### The work function and density of states near the Fermi level of films with (010) faces that contain germanium

None of the values in this table are measured. The work function and density of states near the Fermi level of these 15 films with (010) faces that contain germanium come from r2SCAN calculations carried out in GPAW. The crystal structures were relaxed beforehand with a different method, PBEsol.

| crystal | crystal structure | film | work function (eV) | DOS within 0.2 eV of the Fermi level (states/eV per atom) |
|---|---|---|---|---|
| Ba2SiGe(010) | – | 8 Å, Si at the surface | 3.197 | 0.76 |
| Ba6SiGe3Pb2(010) | – | 8 Å, Pb at the surface | 3.234 | 0.83 |
| Pt2Ge3Pb(010) | – | 12 Å, Pb at the surface | 4.159 | 0.47 |
| TaWSi2Ge2(010) | Amm2 | 9.3 Å | 4.257 | 0.50 |
| Ti2Si3Ge(010) | P2/c | 8.3 Å | 4.558 | 0.52 |
| WSiGe(010) | Pmmn | 12.0 Å | 4.569 | 0.50 |
| Cu2GeTe3(010) | – | 13 Å, Te at the surface | 4.653 | 0.15 |
| PtGe2(010) | – | 12 Å, Ge at the surface | 4.662 | 0.41 |
| TiGe2(010) | – | 11 Å, Ge at the surface | 4.666 | 0.49 |
| Ti5Si2Ge8(010) | – | 11 Å, Si at the surface | 4.671 | 0.49 |
| PdPtSiGe(010) | P2_1/m | 5.4 Å | 4.718 | 0.44 |
| Pt2SiGe(010) | P2_1/m | 7.3 Å | 4.828 | 0.35 |
| GeC3N4(010) | – | 11 Å, Ge at the surface | 4.932 | 0.16 |
| NiPtGe2(010) | P2_1/m | 3.6 Å | 5.074 | 0.47 |
| SiGeP2(010) | Cm | 8.6 Å | 5.075 | 0.23 |

In most cases, going to a crystal with a larger work function brings a lower density of states near the Fermi level. NiPtGe2(010) and Cu2GeTe3(010) run against this: NiPtGe2(010) has the larger work function (5.074 eV against 4.653 eV), yet its density of states near the Fermi level is higher (0.47 states/eV per atom against 0.15 states/eV per atom).

The density of states near the Fermi level runs from 0.15 states/eV per atom for Cu2GeTe3(010) up to 0.83 states/eV per atom for Ba6SiGe3Pb2(010). A similar work function does not mean a similar density of states near the Fermi level. For Cu2GeTe3(010) the values are 4.653 eV and 0.15 states/eV per atom, for PdPtSiGe(010) they are 4.718 eV and 0.44 states/eV per atom.